How crystals of three elements compare: density of states near the Fermi level and mean nearest-neighbour distance

Here are 10 crystals of three elements with their density of states near the Fermi level and mean nearest-neighbour distance. None of these numbers were measured. They come from PBE calculations run in VASP.

```
crystal    structure  DOS within 0.2 eV of the Fermi level (states/eV per atom)  mean nearest-neighbour distance (Å)
Ni4Si3Ge          R3                                                        0.4                               2.3843
CsZrCl3     P6_3/mmc                                                        0.5                               2.8579
ZnNiBi2        P-3m1                                                        0.5                               2.6937
Ga3Au3Sn2       Pmm2                                                        0.5                               2.6402
LaTiSi2       Pmn2_1                                                        0.7                               2.6364
BaCo2As2      I4/mmm                                                        0.7                               2.5499
ZrCoF6         Fm-3m                                                        0.9                               2.0276
La2ZnAg       P4/mmm                                                        1.1                               3.2704
Li2Sc2Sn      P4/mbm                                                        1.2                               2.6392
NbAgRu2      Heusler                                                        1.3                               2.7297
```

The mean nearest-neighbour distance ranges from 2.0276 Å for ZrCoF6 up to 3.2704 Å for La2ZnAg. In this set, the mean nearest-neighbour distance does not track the density of states near the Fermi level. The two seem unrelated.